# Table: band gap, density and shortest interatomic distance for crystals with the rock-salt structure

For 7 crystals with the rock-salt structure we calculated the band gap, density and shortest interatomic distance with r2SCAN in the unnamed plane-wave code, and the results are in the table below.

```
crystal	band gap (eV)	density (g/cm³)	shortest distance (Å)
WGe	0.00	12.7	2.562
CrGe	0.00	6.4	2.524
YSi	0.00	3.9	2.917
KI	4.58	3.1	3.546
KBr	5.07	2.7	3.304
KF	6.91	2.6	2.659
KCl	5.83	2.0	3.146
```

There is a rough trend that the density is lower where the band gap is larger. KF and KCl go the other way. Although the band gap of KF (6.91 eV) is larger than that of KCl (5.83 eV), the density of KF (2.6 g/cm³) is higher than that of KCl (2.0 g/cm³).